### Computed work function, mean nearest-neighbour distance and density of states near the Fermi level of films with (010) faces that contain silicon

The table below holds calculated values of work function, mean nearest-neighbour distance and density of states near the Fermi level for 9 films with (010) faces that contain silicon. All of them come from r2SCAN runs in the unnamed code.

| crystal | crystal structure | film | work function (eV) | mean nearest-neighbour distance (Å) | DOS within 0.2 eV of the Fermi level (states/eV per atom) |
|---|---|---|---|---|---|
| TiPdSi2(010) | Pmc2_1 | 14.3 Å | 4.709 | 2.430 | 0.5 |
| Ni2Pd3PtSi3(010) | Amm2 | 10.6 Å | 4.694 | 2.334 | 0.3 |
| W2Si3Ge(010) | Amm2 | 11.5 Å | 4.269 | 2.541 | 0.5 |
| Si4C(010) | C2/m | 7.0 Å | 4.691 | 1.982 | 0.1 |
| Ni2Pd4Si3(010) | Amm2 | 15.9 Å | 4.705 | 2.349 | 0.3 |
| CoNi2IrSi4(010) | – | 12 Å, Ir at the surface | 4.551 | 2.269 | 0.4 |
| WMoSi3Ge(010) | Amm2 | 6.8 Å | 4.280 | 2.537 | 0.6 |
| TiSi(010) | – | 9 Å, Si at the surface | 3.962 | 2.451 | 0.5 |
| Th3ZrSi2Ge2(010) | – | 12 Å, Zr at the surface | 3.900 | 2.801 | 0.9 |

Si4C(010) shows the lowest density of states near the Fermi level, 0.1 states/eV per atom, and Th3ZrSi2Ge2(010) the highest, 0.9 states/eV per atom. In most pairs of crystals, the one with the larger mean nearest-neighbour distance also has the higher density of states near the Fermi level. Ni2Pd4Si3(010) breaks the pattern relative to CoNi2IrSi4(010). Its mean nearest-neighbour distance is larger (2.349 Å against 2.269 Å), and still its density of states near the Fermi level is lower (0.3 states/eV per atom against 0.4 states/eV per atom). The mean density of states near the Fermi level is 0.7 states/eV per atom for the 3 crystals that contain germanium and 0.3 states/eV per atom for all others.